Table of computed formation energy and volume per atom for crystals that contain tantalum

Listed below are 13 crystals that contain tantalum together with their formation energy and volume per atom. These quantities were computed with PBEsol, and the calculations were run in VASP 6.6.1. The mean atomic mass follows from the formula of each compound and is included for reference, not as a calculated result.

| crystal | formation energy (eV/atom) | volume per atom (Å³) | mean atomic mass (u) |
|---|---|---|---|
| TaVCN (Pmn2_1) | −0.78 | 9.92 | 64 |
| HfTaC2 (C2/m) | −0.88 | 11.53 | 96 |
| TaAlCoCu (P4mm) | −0.27 | 13.03 | 83 |
| Ta3AlC2 (P6_3/mmc) | −0.63 | 13.07 | 99 |
| TaNbSb2O10 (Pm) | −2.07 | 13.76 | 48 |
| TaVSi4 (Amm2) | −0.37 | 13.78 | 57 |
| La3Y3Ta2O14 (C2) | −3.49 | 14.02 | 58 |
| Ta2CS (Amm2) | −0.33 | 14.21 | 101 |
| Ta2AlC (R-3m) | −0.46 | 14.43 | 100 |
| TaNb5Co2S12 (P321) | −1.14 | 15.96 | 57 |
| TaW2 (Fmmm) | −0.07 | 16.24 | 183 |
| ZrHfTa2W2 (Pmma) | −0.07 | 18.73 | 167 |
| Hf6Ta (I4/mmm) | 0.12 | 20.95 | 179 |

The highest formation energy in the table belongs to Hf6Ta, with 0.12 eV/atom. The lowest formation energy is that of La3Y3Ta2O14, with −3.49 eV/atom. The mean atomic mass and the formation energy vary largely in the same direction: a higher mean atomic mass usually coincides with a higher formation energy. One deviation concerns HfTaC2 and TaVSi4. The mean atomic mass is higher for HfTaC2, at 96 u against 57 u, but the formation energy of HfTaC2, −0.88 eV/atom, is lower than that of TaVSi4, −0.37 eV/atom. The crystals La3Y3Ta2O14 and TaNb5Co2S12 are almost equal in mean atomic mass (58 u and 57 u) but distinctly different in formation energy (−3.49 eV/atom and −1.14 eV/atom). Whether each of these crystals can be made is not settled by calculations of this type, and some have so far been described only on paper.